**Computed density of states near the Fermi level and outward shift of the neighbours for a set of point defects in crystals that contain niobium**

For 12 point defects in crystals that contain niobium, the table reports density of states near the Fermi level and outward shift of the neighbours as obtained from calculations with PBE+D3(BJ). These calculations were carried out in VASP 6.6.1.

```
crystal,crystal structure,defect,DOS within 0.4 eV of the Fermi level (states/eV per atom),mean outward shift of neighbours (Å)
NbSeS,P-6m2,"Nb vacancy (site 1 of 3), cell of 35 atoms",0.7,-0.099
ZrHfNbS6,P3m1,"Nb-on-Hf antisite, cell of 36 atoms",0.3,-0.035
NbW2MoS8,Pmm2,"S vacancy (next to 1 Mo and 2 W), cell of 23 atoms",0.3,-0.030
Nb2PdS3O3,Cm,"O vacancy (site 2 of 3), cell of 26 atoms",0.2,-0.020
NbVSe4,P-6m2,"V vacancy, cell of 23 atoms",0.7,-0.007
NbMoS4,R3m,"Nb vacancy, cell of 23 atoms",0.3,0.022
Ta3NbS8,Imm2,"Ta vacancy (site 1 of 2), cell of 23 atoms",0.6,0.027
NbMoSe2S2,P3m1,"Nb vacancy, cell of 23 atoms",0.3,0.028
NbWSe3S,P3m1,"Nb vacancy, cell of 23 atoms",0.3,0.036
Nb2SeS3,P3m1,"Nb vacancy (next to 3 S and 3 Se), cell of 23 atoms",0.6,0.048
Nb2TeS3,P3m1,"Nb vacancy (6-fold site), cell of 23 atoms",0.7,0.082
NbMo2SnS8,P-6m2,"S-on-Mo antisite, cell of 36 atoms",0.3,0.096
```

Across the table, the outward shift of the neighbours is largest for the S-on-Mo antisite in NbMo2SnS8 and smallest for the Nb vacancy in NbSeS. The two values are 0.096 Å and -0.099 Å. The table shows no clear relation between the outward shift of the neighbours and the density of states near the Fermi level.